This table covers 6 films with (110) faces that contain carbon. For each, the electron affinity and minimum direct gap were computed with r2SCAN. The unnamed code was used.

| crystal | crystal structure | film | electron affinity (eV) | minimum direct gap (eV) |
|---|---|---|---|---|
| Si4GeC(110) | P-1 | 13.8 Å | 4.771 | 0.25 |
| ZnCN2(110) | I-42d | 15.5 Å | 2.891 | 3.83 |
| HC2N3(110) | Cmc2_1 | 11.6 Å | 3.446 | 3.70 |
| TaC(110) | zinc blende | 6.8 Å | 4.050 | 0.33 |
| C(110) | diamond | 18.9 Å, H-capped | 0.588 | 2.37 |
| Mg2C(110) | antifluorite | 11.5 Å | 3.272 | 0.80 |

Of all entries, the minimum direct gap of ZnCN2(110) is largest (3.83 eV). That of Si4GeC(110) is smallest (0.25 eV). In most cases, a larger electron affinity goes with a smaller minimum direct gap. Exceptions may occur. Against this tendency, the minimum direct gap of ZnCN2(110) (3.83 eV) is larger than that of C(110) (2.37 eV), although ZnCN2(110) has a larger electron affinity (2.891 eV against 0.588 eV).